**Crystals of three elements, volume per atom and minimum direct gap**

The 10 crystals of three elements in the table are listed with their volume per atom and minimum direct gap. These were obtained from calculations with PBEsol in GPAW 26.7.0. The mean atomic mass requires no calculation beyond the formula.

| crystal | structure | volume per atom (Å³) | mean atomic mass (u) | minimum direct gap (eV) |
|---|---|---|---|---|
| Fe3RuC4 | R3 | 8.788 | 39.6 | 0.458 |
| BaLiP | P-6m2 | 24.720 | 58.4 | 0.577 |
| VAlSe4 | I-4 | 25.110 | 65.6 | 0.747 |
| InB5As6 | Cm | 15.593 | 51.5 | 0.951 |
| Al3As2P | Cc | 22.108 | 43.6 | 1.562 |
| GeSb2O5 | Cmc2_1 | 14.071 | 49.5 | 2.284 |
| TiGeO4 | Pnc2 | 9.752 | 30.7 | 2.726 |
| Mg2GeO4 | I-42d | 12.158 | 26.5 | 3.239 |
| HfSiO4 | I-4m2 | 11.391 | 45.1 | 3.992 |
| SrCa2F6 | I4/mmm | 14.181 | 31.3 | 7.129 |

The largest volume per atom belongs to VAlSe4 (25.110 Å³), the smallest volume per atom to Fe3RuC4 (8.788 Å³). The mean atomic mass and the volume per atom tend to rise together. Fe3RuC4 and Mg2GeO4 run against this tendency. Fe3RuC4 has the higher mean atomic mass, 39.6 u against 26.5 u, but its volume per atom, 8.788 Å³, is smaller than the 12.158 Å³ of Mg2GeO4. Another counterexample: the mean atomic mass is higher for HfSiO4 (45.1 u) than for SrCa2F6 (31.3 u), whereas the volume per atom is smaller for HfSiO4 (11.391 Å³) than for SrCa2F6 (14.181 Å³). Averaged over the 4 crystals that contain oxygen, the volume per atom is 11.843 Å³. Averaged over the others, it is 18.417 Å³.